Table of lattice parameter a, shear modulus, elastic constant C44 and elastic constant C11 for crystals with the zinc-blende structure

In this experiment the lattice parameter a, shear modulus, elastic constant C44 and elastic constant C11 of 9 crystals with the zinc-blende structure were computed with PBE+D3(BJ), and VASP 6.6.1 was used for all runs. The table collects the results.

| crystal | a (Å) | shear modulus (GPa) | C44 (GPa) | C11 (GPa) |
|---|---|---|---|---|
| CdO | 5.1154 | 14.70 | 27 | 106 |
| GaP | 5.4450 | 52.91 | 68 | 132 |
| MgS | 5.6229 | 18.55 | 29 | 73 |
| CdS | 5.8629 | 15.82 | 24 | 71 |
| GaSb | 6.1324 | 29.66 | 38 | 77 |
| AlSb | 6.1568 | 29.26 | 38 | 81 |
| HgSe | 6.1841 | 12.53 | 20 | 57 |
| MgTe | 6.4108 | 11.59 | 17 | 47 |
| InSb | 6.5446 | 19.29 | 26 | 58 |

The largest lattice parameter a in this set belongs to InSb (6.5446 Å) and the smallest to CdO (5.1154 Å). Crystals with a higher elastic constant C11 tend to have a smaller lattice parameter a.

The tendency does not hold for AlSb compared with MgS. With 81 GPa its elastic constant C11 is higher than the 73 GPa of MgS, while its lattice parameter a of 6.1568 Å is larger than 5.6229 Å. For AlSb 6.1568 Å, GaSb 6.1324 Å, InSb 6.5446 Å, with a single element moving down its group, the lattice parameter a follows no monotonic course. For the 3 crystals that contain antimony, the lattice parameter a averages 6.2779 Å. The others average 5.7735 Å.